The table lists elastic constant C44, transverse speed of sound, maximum atomic spin moment and shear modulus for 7 crystals that contain iron, calculated at the PBEsol level with the unnamed code.

| crystal | structure | C44 (GPa) | transverse speed of sound (km/s) | max. spin moment of an atom (μB) | shear modulus (GPa) |
|---|---|---|---|---|---|
| ZrFe2 | cubic Laves | 88.5 | 3.03 | 1.730 | 74 |
| HfFe2 | cubic Laves | 102.8 | 2.73 | 1.750 | 88 |
| Fe2N3 | P-3m1 | 114.3 | 4.66 | 2.000 | 138 |
| Fe3Ge2 | P-6m2 | 66.6 | 3.11 | 2.021 | 78 |
| Fe3As | Pm-3n | 58.8 | 3.09 | 2.277 | 83 |
| Fe2CoPb | F-43m | 79.7 | 2.03 | 2.761 | 48 |
| LaScFeBiO6 | R3 | 53.5 | 2.85 | 3.670 | 58 |

Crystals with a larger maximum atomic spin moment mostly have a lower elastic constant C44, though not without exception. Fe2N3 and ZrFe2 go against this tendency: Fe2N3 has the larger maximum atomic spin moment (2.000 μB against 1.730 μB), yet its elastic constant C44 is higher (114.3 GPa against 88.5 GPa). Fe2N3 and Fe3Ge2 have nearly the same maximum atomic spin moment (2.000 μB and 2.021 μB) but clearly different elastic constants C44 (114.3 GPa and 66.6 GPa).